Here are the band gap on the k-point mesh, volume per atom and formation energy of 15 crystals of three elements, as obtained from PBE+U calculations with VASP 6.6.1. Zero stands for any gap under 0.1 eV. The calculations do not produce the mean atomic mass. It is taken from the formula.

| crystal | gap on the k-point mesh (eV) | volume per atom (Å³) | formation energy (eV/atom) | mean atomic mass (u) |
|---|---|---|---|---|
| NaNi3F7 (Imma) | 3.9 | 12.0 | −2.40 | 30 |
| RbFe3F10 (I-42m) | 3.0 | 11.2 | −2.54 | 32 |
| Gd4Ti3O12 (R-3) | 2.8 | 11.8 | −3.71 | 51 |
| K2VF5 (C2/m) | 2.6 | 16.1 | −3.21 | 28 |
| V3AsO7 (R3m) | 1.9 | 12.9 | −2.24 | 31 |
| Fe2MoO6 (P4_2/mnm) | 1.8 | 11.0 | −1.82 | 34 |
| K5MnF9 (Pmc2_1) | 1.4 | 18.2 | −2.91 | 28 |
| SrCo4O7 (C2/c) | 1.2 | 14.5 | −1.62 | 36 |
| VTl5O5 (C2/m) | 1.2 | 19.8 | −1.29 | 105 |
| GdTl9Te6 (I4/m) | 0.6 | 34.4 | −0.64 | 173 |
| Sm5Eu4Ga4 (I4/m) | 0.0 | 30.2 | −0.34 | 126 |
| Eu3Cu3Sb4 (I-43d) | 0.0 | 24.8 | −0.55 | 113 |
| Gd2Mn3Ru (Ama2) | 0.0 | 18.0 | −0.01 | 97 |
| Gd5Re2C7 (Cmmm) | 0.0 | 14.8 | −0.27 | 89 |
| V4Pt3O13 (R3m) | 0.0 | 14.0 | −1.52 | 50 |

Averaged over the 4 entries that contain fluorine, the band gap on the k-point mesh is 2.7 eV. The remaining crystals average 0.9 eV. There is a tendency for the formation energy to be lower where the band gap on the k-point mesh is larger.

The trend breaks for NaNi3F7 and K2VF5. Although NaNi3F7 has the larger band gap on the k-point mesh of the two (3.9 eV and 2.6 eV), its formation energy is higher, at −2.40 eV/atom against −3.21 eV/atom. V3AsO7 and K5MnF9 are another exception: V3AsO7 has the larger band gap on the k-point mesh (1.9 eV against 1.4 eV), yet its formation energy is higher, at −2.24 eV/atom compared with −2.91 eV/atom for K5MnF9.